## Computed density and volume per atom for crystals that contain strontium

What follows are the calculated density and volume per atom of 9 crystals that contain strontium. The method was PET-OMAD-S, and the program was UPET 0.3.1. No calculation was needed for the mean atomic mass. The chemical formula fixes it.

```
crystal	mean atomic mass (u)	density (g/cm³)	volume per atom (Å³)
SrTiO3 (I4/m)	36.7	4.37	14.0
SrPd2As2 (I4/mmm)	90.1	7.68	19.5
BaSrTi2O6 (Pmm2)	41.7	5.65	12.2
SrPt5 (P6/mmm)	177.2	16.10	18.3
Sr2IBr3 (P-6m2)	90.3	3.15	47.6
SrCaTi2O6 (P4/mmm)	31.9	4.59	11.5
SrGeTeS6 (P312)	53.4	3.63	24.4
SrScSi2Sn2 (Amm2)	71.0	5.20	22.7
SrIn2 (P6/mmm)	105.8	6.07	28.9
```

- Of all the crystals here, Sr2IBr3 has the largest volume per atom, at 47.6 Å³. SrCaTi2O6 has the smallest, at 11.5 Å³.
- As a rule, the volume per atom is larger where the mean atomic mass is higher.
- The tendency does not hold for SrPt5 and SrGeTeS6. Of the two, SrPt5 has the higher mean atomic mass, at 177.2 u compared with 53.4 u. But its volume per atom of 18.3 Å³ is smaller than the 24.4 Å³ of SrGeTeS6.
- A similar mean atomic mass does not guarantee a similar volume per atom. SrPd2As2 and Sr2IBr3 show this, with mean atomic mass values of 90.1 u and 90.3 u but volume per atom values of 19.5 Å³ and 47.6 Å³.